**Formation energy and minimum direct gap for a set of crystals of space group Cm that contain sulfur**

For 10 crystals of space group Cm that contain sulfur, the formation energy and minimum direct gap below were calculated with rev-vdW-DF2 in Quantum ESPRESSO. The formula alone fixes the mean atomic mass, so it is not a result of the calculations.

```
crystal      formation energy (eV/atom)  minimum direct gap (eV)  mean atomic mass (u)
Ge2BiSb3S8                      -0.1679                     0.24                  69.7
ZrSn2Se3S3                      -0.7479                     0.52                  73.5
Bi6Te3Se4S2                     -0.3185                     0.71                 134.4
W2Mo2Te7S                       -0.2119                     0.76                 123.7
Mo4Te7S                         -0.3025                     0.78                 109.1
Sn8Se7S                         -0.4800                     0.85                  95.9
Mo2Te3S                         -0.3963                     0.93                 101.1
W2Se3S                          -0.6542                     1.37                 106.1
WSeS                            -0.7582                     1.62                  98.3
W3Se2S4                         -0.8238                     1.70                  93.1
```

Crystals with a higher formation energy mostly have a smaller minimum direct gap. Mo4Te7S breaks this tendency: its formation energy is higher than that of ZrSn2Se3S3 (-0.3025 eV/atom against -0.7479 eV/atom), yet its minimum direct gap is larger (0.78 eV against 0.52 eV). The formation energy ranges from -0.8238 eV/atom for W3Se2S4 to -0.1679 eV/atom for Ge2BiSb3S8. With almost equal formation energy, -0.7479 eV/atom for ZrSn2Se3S3 and -0.7582 eV/atom for WSeS, the two still differ clearly in minimum direct gap, 0.52 eV against 1.62 eV. The 6 crystals that contain selenium have a mean formation energy of -0.6304 eV/atom, the others one of -0.2697 eV/atom.